Here we collect calculated elastic constant C12 and elastic constant C13 for 14 crystals of space group P-6m2. The calculations used PET-OMat-S and were run in UPET 0.3.1.

| crystal | C12 (GPa) | C13 (GPa) |
|---|---|---|
| HfTaNb2N4 | 207.02 | 195.0 |
| TiWPS | 174.31 | 100.9 |
| ZnNi4Pb | 156.87 | 64.4 |
| Co5Cu3 | 134.11 | 91.2 |
| InCo3NiCu3 | 126.16 | 93.2 |
| Ti6GaSn | 122.12 | 73.8 |
| TaMoB4 | 112.51 | 189.0 |
| TiAlW | 103.87 | 81.5 |
| Lu2NiSi3 | 101.99 | 66.3 |
| Al5Co3Ir2 | 98.60 | 64.2 |
| Al5Co3Rh2 | 89.11 | 64.5 |
| GaFe6Sn | 80.86 | 67.3 |
| Ti4GaBiC2 | 79.68 | 60.3 |
| GaAg6Sn | 72.39 | 62.0 |

The elastic constant C12 and the elastic constant C13 tend to go together in this table: a higher elastic constant C12 usually comes with a higher elastic constant C13. ZnNi4Pb and TiAlW go against this trend. ZnNi4Pb has the higher elastic constant C12 of the two (156.87 GPa against 103.87 GPa), yet its elastic constant C13 (64.4 GPa) is lower than that of TiAlW (81.5 GPa). The 4 crystals that contain gallium have a mean elastic constant C12 of 88.76 GPa, compared with 130.46 GPa for the others. The elastic constant C12 is highest for HfTaNb2N4 (207.02 GPa) and lowest for GaAg6Sn (72.39 GPa).